For this exercise we calculated the substitution energy and distance to the site's neighbours of 9 chlorine-doped crystals that contain selenium with rev-vdW-DF2, using VASP 6.6.1, and collected the results in the table.

| crystal | crystal structure | defect | substitution energy (eV) | mean distance to neighbours (Å) |
|---|---|---|---|---|
| Ga2SeS | R3m | Cl-doped, cell of 32 atoms | 0.916 | 2.634 |
| W2SeS3 | P3m1 | Cl-doped, cell of 24 atoms | 0.777 | 2.519 |
| Pt4Se5S3 | P3m1 | Cl-doped, cell of 36 atoms | 0.515 | 2.591 |
| PdPtSe3S | P2_1 | Cl-doped, cell of 24 atoms | 0.362 | 2.617 |
| SnBiSbSe4 | R3m | Cl-doped, cell of 28 atoms | -0.178 | 3.109 |
| Mo2Te3Se | P3m1 | Cl-doped, cell of 24 atoms | -0.318 | 2.480 |
| TiSeS | P-3m1 | Cl-doped, cell of 24 atoms | -0.545 | 2.543 |
| TaMoTe2Se2 | P-6m2 | Cl-doped, cell of 24 atoms | -0.765 | 2.476 |
| Sn3Se4S2 | P-3m1 | Cl-doped, cell of 36 atoms | -0.969 | 2.806 |

The distance to the site's neighbours ranges from 2.476 Å for Cl-doped TaMoTe2Se2 to 3.109 Å for Cl-doped SnBiSbSe4. The substitution energy does not follow the distance to the site's neighbours in any recognisable way in this set.